The maximum gap near the Fermi level and distance to the site's neighbours of 17 point defects in crystals that contain oxygen were calculated with r2SCAN, using VASP, and are collected in the table.

| crystal | crystal structure | defect | max. gap near the Fermi level (eV) | mean distance to neighbours (Å) |
|---|---|---|---|---|
| Rh2O3 | R-3c | 16.7% N | 0.6 | 1.9937 |
| AlCuO2 | P6_3/mmc | 25% Pb | 0.7 | 2.3130 |
| Sr3SiO | Pnma | S-doped, cell of 40 atoms | 0.8 | 2.8111 |
| GeO2 | rutile | 6.25% P | 0.8 | 2.1728 |
| MgMnO2 | C2/m | Fe-doped, cell of 32 atoms | 1.3 | 2.1811 |
| WO3 | P4/nmm | 12.5% Bi | 1.7 | 2.0400 |
| Si2GeSnO8 | Cmm2 | 6.25% H | 2.3 | 1.9876 |
| SiGeO4 | Cmmm | Ti-doped, cell of 24 atoms | 2.5 | 1.9250 |
| ZrO2 | P4_2/nmc | 25% Ag | 2.5 | 2.0285 |
| SiGe3O8 | C2 | 16.7% Bi | 2.9 | 2.1115 |
| YAlO3 | R-3c | 16.7% N | 3.1 | 1.9260 |
| SiO2 | P1 | N-doped, cell of 24 atoms | 3.8 | 1.7040 |
| BaSrZr2O6 | Imm2 | 16.7% F | 4.1 | 2.2606 |
| AlBO3 | R-3c | Si-doped, cell of 40 atoms | 4.4 | 1.6359 |
| LaAlO3 | Imma | 25% Ca | 4.4 | 2.6752 |
| ScTaO4 | P2/c | 25% Hf | 4.4 | 2.0784 |
| YScO3 | R3c | 16.7% Cl | 4.5 | 2.6929 |

Of all the entries, YScO3 with 16.7% Cl has the largest maximum gap near the Fermi level, at 4.5 eV. The smallest is that of Rh2O3 with 16.7% N, at 0.6 eV. Across this table, the distance to the site's neighbours gives no clear guide to the maximum gap near the Fermi level.